This table lists the change in volume per atom, distance to the site's neighbours and density of states near the Fermi level of 19 platinum-doped crystals. We calculate all values with HSE06 in the unnamed code.

| crystal | crystal structure | defect | change in volume (%) | mean distance to neighbours (Å) | DOS within 0.4 eV of the Fermi level (states/eV per atom) |
|---|---|---|---|---|---|
| Ti | hcp | Pt-doped, cell of 36 atoms | -0.7 | 2.88 | 0.73 |
| AuSn | NiAs type | Pt-doped, cell of 32 atoms | -0.7 | 2.79 | 0.29 |
| In7Pd3 | Im-3m | Pt-doped, cell of 40 atoms | 0.0 | 2.80 | 0.19 |
| InPd3 | I4/mmm | Pt-doped, cell of 32 atoms | 0.1 | 2.83 | 0.29 |
| TaPd3 | I4/mmm | Pt-doped, cell of 36 atoms | 0.1 | 2.78 | 0.28 |
| V3Ir | Pm-3n | Pt-doped, cell of 32 atoms | 0.3 | 2.66 | 0.46 |
| Ir3W | P6_3/mmc | Pt-doped, cell of 24 atoms | 0.3 | 2.74 | 0.45 |
| IrO2 | rutile | Pt-doped, cell of 24 atoms | 0.3 | 1.98 | 0.35 |
| IrGe4 | P3_121 | Pt-doped, cell of 30 atoms | 0.3 | 2.60 | 0.16 |
| AlRh | CsCl type | Pt-doped, cell of 32 atoms | 0.6 | 2.61 | 0.25 |
| AlRu | CsCl type | Pt-doped, cell of 32 atoms | 0.8 | 2.59 | 0.55 |
| MnFe2O4 | spinel | Pt-doped, cell of 28 atoms | 0.8 | 2.01 | 0.01 |
| Ta2Si | I4/mcm | Pt-doped, cell of 24 atoms | 1.4 | 2.64 | 0.43 |
| TiSi | Pnma | Pt-doped, cell of 32 atoms | 1.6 | 2.60 | 0.36 |
| MnNi3 | Cu3Au type | Pt-doped, cell of 32 atoms | 1.7 | 2.60 | 0.37 |
| CoSi2 | fluorite | Pt-doped, cell of 24 atoms | 1.8 | 2.36 | 0.26 |
| HfN | rock salt | Pt-doped, cell of 32 atoms | 1.8 | 2.43 | 0.24 |
| AlCo2Si2 | P-3m1 | Pt-doped, cell of 30 atoms | 2.4 | 2.55 | 0.20 |
| FeCo2Si | Heusler | Pt-doped, cell of 32 atoms | 2.7 | 2.54 | 0.12 |

The mean change in volume per atom is 2.3 % among the 3 crystals that contain cobalt and 0.5 % among the others. The distance to the site's neighbours and the change in volume per atom tend to move in opposite directions: a larger distance to the site's neighbours usually comes with a smaller change in volume per atom. Compare Pt-doped MnNi3 with Pt-doped IrO2: Pt-doped MnNi3 has a larger distance to the site's neighbours (2.60 Å against 1.98 Å), and still its change in volume per atom is larger (1.7 % against 0.3 %).